### Crystals that contain sulfur, calculated degree of spin polarisation near the Fermi level and density

This table holds calculated degree of spin polarisation near the Fermi level and density for 8 crystals that contain sulfur. The calculations used LDA and were run in CP2K.

| crystal | degree of spin polarisation (%) | density (g/cm³) |
|---|---|---|
| VMoSe2S2 (P-6m2) | 5 | 5.71 |
| Mn2SeS (P4mm) | 4 | 5.55 |
| Cr2SeS (P4mm) | 38 | 5.34 |
| VS (rock salt) | 36 | 5.12 |
| VCuSeS (Pmm2) | 99 | 4.94 |
| Na2Mn2CS (P4mm) | 31 | 3.22 |
| NaTiSeS (Pmm2) | 73 | 3.04 |
| K4CrCuS4 (I222) | 100 | 2.80 |

- For K4CrCuS4 the degree of spin polarisation near the Fermi level is 100 %, the highest value here. For Mn2SeS it is 4 %, the lowest value.
- Where the degree of spin polarisation near the Fermi level is higher, the density is mostly lower.
- The tendency does not hold for Cr2SeS and Na2Mn2CS. Here Cr2SeS has the higher degree of spin polarisation near the Fermi level, 38 % against 31 %, but a higher density, 5.34 g/cm³ against 3.22 g/cm³.
- The degree of spin polarisation near the Fermi level is 99 % for VCuSeS and 100 % for K4CrCuS4, almost equal. The density, however, is 4.94 g/cm³ and 2.80 g/cm³.